Here we look at 11 crystals that contain zirconium. For each one, the table gives the bulk modulus and maximum zone-centre phonon frequency without LO shift as calculated with PET-MAD-S 1.6 using UPET.

```
crystal      structure  bulk modulus (GPa)  max. phonon at Γ, no LO shift (cm⁻¹)
ZrTi4N5           C2/m                 240                                   574
Zr6CN3              R3                 172                                   566
Zr2TiN3           C2/m                 218                                   538
Zr2HfN3           C2/m                 212                                   512
ZrHfSi2         Pmc2_1                 134                                   402
Zr3TiPt4Si4         Pm                 171                                   388
Sc2Zr2Al3       P6/mmm                  74                                   377
Zr2NbV2Re         C2/m                 138                                   280
MgZr2Ti         P4/mmm                  68                                   216
Zr2Hf2CuAu        C2/m                 106                                   214
ZrAuPb2         P4/nmm                  62                                   135
```

Looking down the column, ZrTi4N5 has the highest bulk modulus in the table (240 GPa), while ZrAuPb2 has the lowest (62 GPa). One trend stands out: when the maximum zone-centre phonon frequency without LO shift is higher, the bulk modulus is in most cases higher too. Looking closely, Zr6CN3 and Zr2TiN3 do not fit the pattern. The maximum zone-centre phonon frequency without LO shift is 566 cm⁻¹ for Zr6CN3 and 538 cm⁻¹ for Zr2TiN3, while the bulk modulus is 172 GPa for Zr6CN3 and 218 GPa for Zr2TiN3, so the bulk modulus of Zr6CN3 is lower.